### Volume per atom and lattice parameter c of crystals of the WC type

We ran PET-OMat-S calculations in UPET on 10 crystals of the WC type, and what you see in the table are the resulting volume per atom and lattice parameter c. The mean atomic mass column is just worked out from the formula of each crystal.

```
crystal  mean atomic mass (u)  volume per atom (Å³)  c (Å)
GaN                     41.87                 10.29   2.69
AlRu                    64.03                 14.11   3.89
VAl                     38.96                 14.60   4.42
TiS                     39.96                 14.92   3.20
PtIr                   193.65                 15.12   4.56
NbP                     61.94                 16.21   3.34
NbAl                    59.94                 17.47   4.61
ZrTi                    69.55                 20.50   4.92
InAg                   111.34                 21.47   4.61
MgCd                    68.36                 22.00   4.88
```

The volume per atom spans from 10.29 Å³ for GaN up to 22.00 Å³ for MgCd. So lattice parameter c and volume per atom tend to rise together, and a larger lattice parameter c generally means a larger volume per atom. Against the trend, AlRu has a larger lattice parameter c than TiS, 3.89 Å against 3.20 Å, and a volume per atom that is smaller, 14.11 Å³ against 14.92 Å³.